### Calculated minimum optical phonon frequency and lattice parameter a of crystals of space group P2_13

In the table below, 6 crystals of space group P2_13 are listed together with their minimum optical phonon frequency and lattice parameter a, which were calculated with SevenNet-0 using SevenNet 0.13.0.

| crystal | min. optical phonon at Γ (cm⁻¹) | a (Å) |
|---|---|---|
| PtSi | 16 | 4.948 |
| PdSi | 39 | 4.870 |
| IrSi | 91 | 4.785 |
| RuSi | 101 | 4.698 |
| CoGe | 101 | 4.652 |
| CoSi | 173 | 4.434 |

CoSi is found to have the highest minimum optical phonon frequency in the table (173 cm⁻¹), while PtSi has the lowest (16 cm⁻¹). A higher minimum optical phonon frequency tends to go with a smaller lattice parameter a in this table.